### Mean nearest-neighbour distance, maximum zone-centre phonon frequency without LO shift and minimum optical phonon frequency of crystals of space group Pmn2_1

This entry recorded the mean nearest-neighbour distance, maximum zone-centre phonon frequency without LO shift and minimum optical phonon frequency of 12 crystals of space group Pmn2_1. All values were calculated at the PBEsol level with VASP 6.6.1.

| crystal | mean nearest-neighbour distance (Å) | max. phonon at Γ, no LO shift (cm⁻¹) | min. optical phonon at Γ (cm⁻¹) |
|---|---|---|---|
| RuSO | 1.87 | 580.60 | 188.9 |
| AlInP2 | 2.40 | 425.24 | 52.4 |
| MgZnSe2 | 2.47 | 295.72 | 52.0 |
| InAlN2 | 1.95 | 720.55 | 99.7 |
| LiCuCl2 | 2.30 | 372.40 | 40.6 |
| ScAlAsP | 2.44 | 407.63 | 32.2 |
| CdSeO4 | 1.76 | 857.85 | 64.7 |
| FeCoAs2 | 2.29 | 336.90 | 130.3 |
| HfMoO5 | 1.88 | 946.40 | -101.3 |
| Zn2SeS | 2.35 | 320.13 | 48.6 |
| In2TeS | 2.67 | 290.90 | 33.8 |
| NiAg2Sn | 2.75 | 191.98 | 69.8 |

Crystals with a higher maximum zone-centre phonon frequency without LO shift tended to have a smaller mean nearest-neighbour distance. The tendency did not hold for AlInP2 and FeCoAs2. With a higher maximum zone-centre phonon frequency without LO shift (425.24 cm⁻¹ against 336.90 cm⁻¹), AlInP2 nevertheless had the larger mean nearest-neighbour distance of the two (2.40 Å against 2.29 Å).

Another exception was found for ScAlAsP and Zn2SeS. Although ScAlAsP had the higher maximum zone-centre phonon frequency without LO shift, at 407.63 cm⁻¹ compared with 320.13 cm⁻¹ for Zn2SeS, its mean nearest-neighbour distance (2.44 Å) was larger than that of Zn2SeS (2.35 Å). No crystal in the table exceeded NiAg2Sn in mean nearest-neighbour distance, which came to 2.75 Å, and none fell below CdSeO4, at 1.76 Å. Imaginary frequencies were listed as negative numbers in the phonon table. Where one appeared, the structure was not stable in the form given.